### Calculated minimum direct gap and ionisation energy for films with (11-20) faces that contain chlorine

Here we collect 7 films with (11-20) faces that contain chlorine and list their minimum direct gap and ionisation energy. All values were calculated with PBEsol, using SIESTA.

| crystal | crystal structure | film | minimum direct gap (eV) | ionisation energy (eV) |
|---|---|---|---|---|
| CuAgBrCl(11-20) | P3m1 | 4.0 Å | 1.897 | 5.3 |
| Li4BrCl3(11-20) | R-3m | 3.7 Å | 5.190 | 6.6 |
| RbBa2PCl2(11-20) | P-6m2 | 4.5 Å | 1.345 | 2.6 |
| Ca2NCl(11-20) | P-3m1 | 5.4 Å | 0.771 | 2.1 |
| Na2HCl(11-20) | R-3m | 3.7 Å | 3.849 | 4.6 |
| Cs3BrCl2(11-20) | P-3m1 | 9.9 Å | 4.372 | 5.1 |
| Cs2TiBr3Cl3(11-20) | R3m | 3.7 Å | 1.960 | 6.3 |

In most cases, going to a crystal with a higher ionisation energy also brings a larger minimum direct gap. The tendency does not hold everywhere. Take CuAgBrCl(11-20) and Na2HCl(11-20): CuAgBrCl(11-20) has the higher ionisation energy, 5.3 eV against 4.6 eV, but its minimum direct gap of 1.897 eV is smaller than the 3.849 eV of Na2HCl(11-20).